The table lists 16 crystals that contain silver with their band gap and transverse speed of sound. We calculate all values with PBEsol in VASP.

```
crystal	band gap (eV)	transverse speed of sound (km/s)
AgPb (P4/mmm)	0.00	0.810
CsAgO (Cmcm)	1.43	0.933
SrAg3 (Cu3Au type)	0.00	1.145
GaAgHg2Te4 (I-4)	0.00	1.492
ScGaAg2S4 (I-42m)	1.33	1.585
TiAg4S4 (I-42m)	1.22	1.598
CsRbAgSbCl6 (F-43m)	1.11	1.655
Na3AgBr4 (Pm-3m)	1.13	1.745
LiNbAg2S4 (P-42m)	1.48	1.751
Ag2AuPd (Pmm2)	0.00	1.813
Ca2ZnAg (Amm2)	0.00	1.977
Nb3Ag (Fm-3m)	0.00	2.008
Sc2AgAu (Heusler)	0.00	2.094
Li3AgF4 (Pm-3m)	0.75	2.347
Co3Ag (Pmmm)	0.00	2.710
Ag2AsPN4 (I-4)	1.12	3.014
```

AgPb shows the lowest transverse speed of sound, 0.810 km/s. Ag2AsPN4 shows the highest, 3.014 km/s. Compare the band gap with the transverse speed of sound. No clear trend links them in this set. The band gap of CsRbAgSbCl6 is 1.11 eV. The band gap of Ag2AsPN4 is 1.12 eV, nearly the same. Yet the transverse speed of sound is 1.655 km/s for CsRbAgSbCl6 and 3.014 km/s for Ag2AsPN4.

Expect the band gaps from PBEsol to be smaller than measured ones, as they usually are.